**Computed Debye temperature, longitudinal speed of sound, mean nearest-neighbour distance and formation energy for crystals of space group Immm that contain silicon**

The table below gives Debye temperature, longitudinal speed of sound, mean nearest-neighbour distance and formation energy for 13 crystals of space group Immm that contain silicon. All values were obtained from MACE-MPA-0 calculations carried out in MACE. It should be kept in mind that these calculations do not establish whether every crystal listed can be made. Some exist only on paper.

| crystal | elastic Debye temperature (K) | longitudinal speed of sound (km/s) | mean nearest-neighbour distance (Å) | formation energy (eV/atom) |
|---|---|---|---|---|
| SiGeSn2O8 | 643.37 | 7.56 | 1.878 | -1.9653 |
| Si3SnO8 | 866.62 | 9.49 | 1.812 | -2.4232 |
| TiSi2SnO8 | 806.27 | 9.03 | 1.844 | -2.5379 |
| CoPd2Si6 | 258.08 | 5.60 | 2.366 | -0.2779 |
| HfSi2SnO8 | 675.97 | 7.80 | 1.851 | -2.6332 |
| Nb2CuSi2 | 526.72 | 7.10 | 2.448 | -0.5278 |
| Nb2NiSi2 | 584.86 | 7.44 | 2.421 | -0.7108 |
| Co4NiSi10 | 539.83 | 7.65 | 2.317 | -0.4771 |
| SiSn3O8 | 563.20 | 7.04 | 1.918 | -1.9807 |
| Co2Ni3Si10 | 515.00 | 7.50 | 2.322 | -0.4324 |
| Si2GeSnO8 | 786.38 | 8.77 | 1.843 | -2.1970 |
| CoPt2Si6 | 271.25 | 5.03 | 2.376 | -0.4364 |
| SiGe2SnO8 | 683.45 | 7.89 | 1.875 | -1.9759 |

As a rule, though not without exceptions, the crystals with the higher Debye temperatures also show the higher longitudinal speeds of sound. An example that departs from the trend is SiSn3O8. Its Debye temperature of 563.20 K lies above the 515.00 K of Co2Ni3Si10, yet its longitudinal speed of sound is lower: 7.04 km/s against 7.50 km/s.

One more departure from the trend concerns Nb2NiSi2 and Co4NiSi10, where the crystal with the higher Debye temperature, Nb2NiSi2 at 584.86 K against 539.83 K, does not have the expected longitudinal speed of sound: its value of 7.44 km/s is lower than the 7.65 km/s found for Co4NiSi10. The highest Debye temperature in the table belongs to Si3SnO8 (866.62 K), and the lowest to CoPd2Si6 (258.08 K). Averaged over the 4 crystals that contain cobalt, the Debye temperature is 396.04 K. For the remaining crystals, the average is 681.87 K.